For 16 crystals that contain oxygen I calculated band gaps with PBEsol. The runs were done in VASP, and the results are in the table. The structures had been relaxed with r2SCAN beforehand. The average atomic mass column is taken from the chemical formula, not computed.

| crystal | structure | band gap (eV) | mean atomic mass (u) |
|---|---|---|---|
| TiO2 | P2_1/c | 2.220 | 27 |
| TiV2WO10 | Pmn2_1 | 1.301 | 35 |
| Sc2TaNbO8 | I-4 | 3.387 | 41 |
| NbOsO4 | Cmmm | 0.000 | 58 |
| MgO | wurtzite | 3.418 | 20 |
| NbO | Pm-3m | 0.000 | 54 |
| AlPO4 | C222_1 | 5.642 | 20 |
| GaCuSiO4 | Cc | 0.732 | 32 |
| AgTcO4 | I4_1/a | 1.472 | 45 |
| ScNbO4 | I4_1/a | 3.349 | 34 |
| KLaHf2O6 | Pmm2 | 3.477 | 63 |
| ScTaO4 | I4_1/a | 3.765 | 48 |
| Ba3HfPb2O9 | P4/mmm | 0.000 | 77 |
| NiCO3 | R-3c | 1.456 | 24 |
| LaLuO3 | P2_1/m | 3.810 | 72 |
| KLaNb2O6 | P4/mmm | 0.000 | 46 |

Sorted by mean atomic mass, the band gap values are scattered without a clear pattern. For the 3 entries that contain scandium, the average band gap comes to 3.500 eV, and for the remainder to 1.810 eV. With PBEsol, band gaps are usually smaller than the measured values.